# Calculated electron affinity and minimum direct gap of sheets that contain selenium

Listed below are 14 sheets that contain selenium with their electron affinity and minimum direct gap. All values were calculated with r2SCAN, using GPAW. Crystal structures were relaxed with r2SCAN+D3(BJ) before these calculations.

| crystal | form | electron affinity (eV) | minimum direct gap (eV) |
|---|---|---|---|
| AlSe | 2 layers | 3.827 | 2.87 |
| GaSe | 2 layers | 3.630 | 2.12 |
| InSe | single layer | 4.213 | 2.09 |
| WSeS | 4 layers | 3.579 | 1.79 |
| HfSe2 | 4 layers | 5.016 | 1.75 |
| NbSeSBr2 | single layer | 4.337 | 1.50 |
| Pt2SnSe4S2 | 2 layers | 4.555 | 1.49 |
| SnSe2 | turned 180°, Se over Se | 5.316 | 1.34 |
| MoTeSe | 4 layers | 4.486 | 1.31 |
| Sn2Se3S | 2 layers | 5.204 | 1.20 |
| BiSbTe2Se | single layer | 4.354 | 1.18 |
| Sn4TeSe4S3 | single layer | 5.246 | 1.05 |
| Bi2Se3 | 3 layers | 5.043 | 0.72 |
| Hf2TeSeS2 | single layer | 4.815 | 0.44 |

The smallest electron affinity is that of WSeS, 3.579 eV. The largest is that of SnSe2, 5.316 eV. On the whole, the minimum direct gap is smaller where the electron affinity is larger. SnSe2 goes against this. Its electron affinity is larger than that of Hf2TeSeS2 (5.316 eV against 4.815 eV), yet its minimum direct gap is larger (1.34 eV against 0.44 eV). The electron affinity hardly differs between HfSe2 and Bi2Se3, 5.016 eV and 5.043 eV. Their minimum direct gap does: 1.75 eV and 0.72 eV.